Density and volume per atom of crystals that contain strontium from calculation

Using LAMMPS with rigid-ion Morse, we calculated the density and volume per atom of 8 crystals that contain strontium, and the results are collected in the table. Only the formula is needed for the mean atomic mass, so it is not a result of the calculations.

| crystal | density (g/cm³) | volume per atom (Å³) | mean atomic mass (u) |
|---|---|---|---|
| Sr4Zr3SnO12 (P4/m) | 5.57 | 13.940 | 47 |
| SrSc2TiO6 (R32) | 4.18 | 12.774 | 32 |
| SrCaZrSnO6 (F-43m) | 5.26 | 13.701 | 43 |
| Sr2ZrTiO6 (I4/m) | 5.20 | 13.099 | 41 |
| BaSrCa2Ti4O12 (I4/mmm) | 4.79 | 11.928 | 34 |
| SrCa3O4 (C2/m) | 3.92 | 14.394 | 34 |
| Ba3SrSn2O8 (Amm2) | 6.39 | 16.049 | 62 |
| BaSrZr2O6 (Imm2) | 5.75 | 14.530 | 50 |

Among all entries, Ba3SrSn2O8 shows the largest volume per atom (16.049 Å³) and BaSrCa2Ti4O12 the smallest (11.928 Å³). Mean atomic mass and volume per atom tend to rise together here: where the mean atomic mass is higher, the volume per atom is usually larger too. For SrCaZrSnO6 (mean atomic mass 43 u, volume per atom 13.701 Å³) and SrCa3O4 (mean atomic mass 34 u, volume per atom 14.394 Å³), the tendency fails: the higher mean atomic mass belongs to SrCaZrSnO6, yet its volume per atom is smaller. Averaged over the 3 crystals that contain titanium, the volume per atom is 12.600 Å³. For the rest, it is 14.523 Å³.

Not all of these crystals need be makeable, and calculations of this kind do not decide that. Some exist only on paper.